**Calculated formation energy, effective electron mass, mean nearest-neighbour distance and minimum direct gap for crystals of four elements**

For 10 crystals of four elements, the formation energy, effective electron mass, mean nearest-neighbour distance and minimum direct gap were computed at the PBE level in CP2K and are listed here.

| crystal | structure | formation energy (eV/atom) | electron mass (mₑ) | mean nearest-neighbour distance (Å) | minimum direct gap (eV) |
|---|---|---|---|---|---|
| AlGaIn2P4 | Cm | -0.396 | 0.093 | 2.4371 | 1.05 |
| AlGa2P2N | Imm2 | -0.444 | 0.100 | 2.1864 | 0.36 |
| BaZrPb2O7 | Imma | -1.795 | 0.224 | 2.2306 | 0.57 |
| Mg4SiGeO8 | C2/m | -2.404 | 0.338 | 1.8915 | 3.09 |
| Sc2ZnSnO6 | P-6m2 | -2.277 | 0.373 | 2.0435 | 0.35 |
| LaTaPb2O6 | Pmm2 | -2.226 | 0.404 | 2.0946 | 2.10 |
| Sr2Si2GeO8 | P4bm | -2.591 | 0.428 | 1.7881 | 3.37 |
| YTaGe2O8 | I-4m2 | -2.319 | 0.447 | 1.8417 | 3.40 |
| Sc2TaNbO8 | Immm | -3.113 | 1.005 | 1.9997 | 2.20 |
| LaYNb2O8 | C2 | -3.136 | 1.384 | 1.9727 | 3.72 |

- Of the crystals in the table, AlGaIn2P4 had the largest mean nearest-neighbour distance (2.4371 Å) and Sr2Si2GeO8 the smallest mean nearest-neighbour distance (1.7881 Å).
- Crystals with a larger mean nearest-neighbour distance mostly had a higher formation energy as well, though not in every case.
- Sc2TaNbO8 and YTaGe2O8 went against the tendency. The mean nearest-neighbour distance was larger for Sc2TaNbO8 (1.9997 Å) than for YTaGe2O8 (1.8417 Å), while the formation energy of Sc2TaNbO8 (-3.113 eV/atom) was lower than that of YTaGe2O8 (-2.319 eV/atom).
- Likewise, LaYNb2O8 had a larger mean nearest-neighbour distance than Sr2Si2GeO8, 1.9727 Å as opposed to 1.7881 Å, while the formation energy of LaYNb2O8 was lower than that of Sr2Si2GeO8, -3.136 eV/atom as opposed to -2.591 eV/atom.

These calculations said nothing about whether each crystal can be made. Some are known only on paper.